This table covers 9 point defects in crystals that contain silicon. It shows outward shift of the neighbours and defect formation energy. These were computed with MACE-MPA-0, using MACE 0.3.16.

```
crystal    crystal structure                                                     defect  mean outward shift of neighbours (Å)  defect formation energy (eV)
Si11Ge                  P3m1                        Si-on-Ge antisite, cell of 48 atoms                                −0.032                        −0.044
NiSi                   P2_13                               Ni vacancy, cell of 31 atoms                                −0.084                         0.369
SiGeSn                  P3m1       Ge vacancy (next to 1 Ge and 3 Sn), cell of 23 atoms                                −0.350                         0.929
SiGeSn2O8               Cmm2                 Sn vacancy (site 1 of 2), cell of 23 atoms                                 0.066                        10.411
SiSn3O8                 Immm                 O vacancy (next to 1 Si), cell of 35 atoms                                 0.241                         3.896
Si15Ge                    Cm                Si vacancy (site 8 of 15), cell of 47 atoms                                −0.206                         2.343
Ni3Si             Cu3Au type                               Si vacancy, cell of 31 atoms                                −0.001                         3.121
Si5Ge3                  P3m1                 Si vacancy (site 4 of 5), cell of 31 atoms                                 0.476                         2.724
W3Si4Ge2                Fmm2  Si vacancy (next to 2 Ge, 3 Si and 5 W), cell of 26 atoms                                −0.010                         1.584
```

Crystals with a higher defect formation energy mostly have a larger outward shift of the neighbours as well. The Ge vacancy in SiGeSn and the Si-on-Ge antisite in Si11Ge are one exception. The defect formation energy of the Ge vacancy in SiGeSn is higher (0.929 eV against −0.044 eV). But its outward shift of the neighbours is smaller (−0.350 Å against −0.032 Å). The highest defect formation energy in the table belongs to the Sn vacancy in SiGeSn2O8. The lowest belongs to the Si-on-Ge antisite in Si11Ge. For the 3 crystals that contain tin, the mean defect formation energy comes to 5.079 eV. For all other crystals, it comes to 1.683 eV. Defect energies are given for neutral defects, with atoms taken from or added to the pure elements.